Calculations with HSE06, carried out in the unnamed code, provide the density and band gap of the 7 crystals that contain oxygen listed in the table below.

```
crystal         density (g/cm³)  band gap (eV)
LaWO4 (Cmmm)               7.47            0.0
InMoO4 (Cmmm)              6.38            2.0
SnPbO3 (R3m)               9.00            2.6
TeSeO6 (R-3)               6.07            2.7
TiO2 (rutile)              4.29            3.4
BaO (P6_3/mmc)             5.16            3.5
BaSr3O8 (Immm)             4.98            4.4
```

The band gap ranges from 0.0 eV for LaWO4 to 4.4 eV for BaSr3O8. As a general tendency, rather than a rule, the crystals with a larger band gap are those with a lower density. SnPbO3 departs from this tendency: its band gap is larger than that of LaWO4 (2.6 eV against 0.0 eV), yet its density is higher (9.00 g/cm³ against 7.47 g/cm³).